What follows are calculated Fermi velocity, Poisson's ratio and Young's modulus for 13 crystals of space group Cmmm. I did the calculations in the unnamed plane-wave code at the PBEsol level.

```
crystal,mean Fermi velocity (×10⁵ m/s),Poisson's ratio,Young's modulus (GPa)
HfTi2N,3.7,0.2421,242.3
Cu3Rh,3.9,0.3409,187.4
ZrHf2N,3.9,0.2860,186.2
ZrNb,4.2,0.4159,65.8
Nb2CuRu,4.5,0.3696,170.3
Ta2CuRu,4.8,0.3567,202.6
ZrW,5.3,0.3753,135.0
AgMo,5.9,0.3697,153.3
VW3,6.2,0.3081,334.4
TaW,6.6,0.3585,222.3
TaW3,7.5,0.3045,343.0
Ta2SiGe,7.5,0.3047,215.1
NbW,7.7,0.3430,237.1
```

TaW3 comes out on top in Young's modulus at 343.0 GPa, while ZrNb sits at the bottom with 65.8 GPa. There is a loose tendency for crystals with a higher Young's modulus to have a lower Poisson's ratio.

One case that goes against this is NbW and ZrHf2N: NbW has the higher Young's modulus of the two (237.1 GPa against 186.2 GPa), yet its Poisson's ratio of 0.3430 is higher than the 0.2860 of ZrHf2N. TaW is another exception: its Young's modulus is higher than that of Cu3Rh (222.3 GPa against 187.4 GPa), yet its Poisson's ratio is higher (0.3585 against 0.3409). Split by whether they contain zirconium, the crystals give mean Young's moduli of 129.0 GPa (those 3) and 230.8 GPa (the rest).